**Calculated minimum direct gap, electron affinity and ionisation energy of films that contain potassium**

The minimum direct gap, electron affinity and ionisation energy of 8 films that contain potassium are listed in the table below. All values were calculated with PBEsol in VASP 6.6.1.

| crystal | crystal structure | film | minimum direct gap (eV) | electron affinity (eV) | ionisation energy (eV) |
|---|---|---|---|---|---|
| KF(001) | – | 8 Å, K at the surface | 5.27 | 0.79 | 6.047 |
| KCaCO3F(11-20) | – | 8 Å, O at the surface | 4.00 | 1.77 | 5.770 |
| CsK3Tl2Br6(11-20) | – | 7 Å, Tl at the surface | 3.42 | 2.32 | 5.689 |
| K2BiSbTe4(010) | C2/m | 8.9 Å | 1.28 | 3.21 | 4.389 |
| KNaLi2Te2(110) | Pmma | 4.6 Å | 2.14 | 1.83 | 3.967 |
| KScO2(11-20) | R-3m | 4.8 Å | 2.25 | 1.39 | 3.642 |
| KHgSe(001) | – | 7 Å, K at the surface | 1.13 | 2.42 | 3.339 |
| KSnAs(10-10) | – | 7 Å, As at the surface | 0.64 | 2.78 | 3.219 |

A broad positive relation between ionisation energy and minimum direct gap is seen: the crystals with a higher ionisation energy mostly show a larger minimum direct gap. One deviation is seen for K2BiSbTe4(010) compared with KScO2(11-20): the ionisation energy is higher for K2BiSbTe4(010) (4.389 eV) than for KScO2(11-20) (3.642 eV), whereas the minimum direct gap of K2BiSbTe4(010) (1.28 eV) is smaller than that of KScO2(11-20) (2.25 eV). The largest minimum direct gap in the table is found for KF(001) (5.27 eV), and the smallest minimum direct gap for KSnAs(10-10) (0.64 eV).